# Young's modulus, minimum optical phonon frequency and bulk modulus for a set of crystals of four elements

For 7 crystals of four elements, the table gives Young's modulus, minimum optical phonon frequency and bulk modulus as calculated with PBE+D4 in CP2K. The mean atomic mass needs no calculation beyond the formula.

```
crystal     structure  Young's modulus (GPa)  min. optical phonon at Γ (cm⁻¹)  bulk modulus (GPa)  mean atomic mass (u)
Al3BSb2As2       Amm2                  100.8                             43.7                69.5                 60.64
In3SbAsP           Cm                   63.9                             41.4                52.3                 95.35
AlIn2Sb2P        P3m1                   63.4                             31.4                51.8                 88.52
Zn3HgSe2S2       P3m1                   63.1                             26.5                63.2                 77.35
BaInIO2          Cmcm                   41.2                             53.0                33.7                 82.21
Li2CdSiSe4        I-4                   39.3                             53.2                37.8                 58.78
CdHgTeS          Pmm2                   30.6                             23.6                47.1                118.16
```

A higher Young's modulus tends to go with a higher bulk modulus. Compare BaInIO2 with CdHgTeS: Young's modulus 41.2 GPa against 30.6 GPa, bulk modulus 33.7 GPa against 47.1 GPa. The Young's modulus of BaInIO2 is higher, and still its bulk modulus is lower. The bulk modulus is highest for Al3BSb2As2 and lowest for BaInIO2, at 69.5 GPa and 33.7 GPa.